# Computed elastic constant C44, density and lattice parameter c across crystals of the CdI2 type

Using GPAW with PBEsol, we computed the elastic constant C44, density and lattice parameter c for a set of 6 crystals of the CdI2 type, listed in the table that follows. One column, the mean atomic mass, is simply worked out from the formula rather than calculated.

```
crystal  C44 (GPa)  density (g/cm³)  c (Å)  mean atomic mass (u)
Ta2B         12.80             14.4   5.00                 124.2
SrSi2        46.58              3.5   5.04                  47.9
SrPb2        22.34              8.2   5.08                 167.3
BaPb2        25.63              8.4   5.25                 183.9
IrRu2       212.23             16.1   6.56                 131.5
PtRu2       141.48             15.8   6.64                 132.4
```

Among these crystals, IrRu2 has the highest elastic constant C44, at 212.23 GPa, while Ta2B has the lowest elastic constant C44, at 12.80 GPa. Crystals with a larger lattice parameter c mostly have a higher elastic constant C44 as well, though the trend is not strict. Not every crystal fits, though. SrPb2 has a lattice parameter c of 5.08 Å against 5.04 Å for SrSi2, but its elastic constant C44, at 22.34 GPa, is lower than the 46.58 GPa of SrSi2.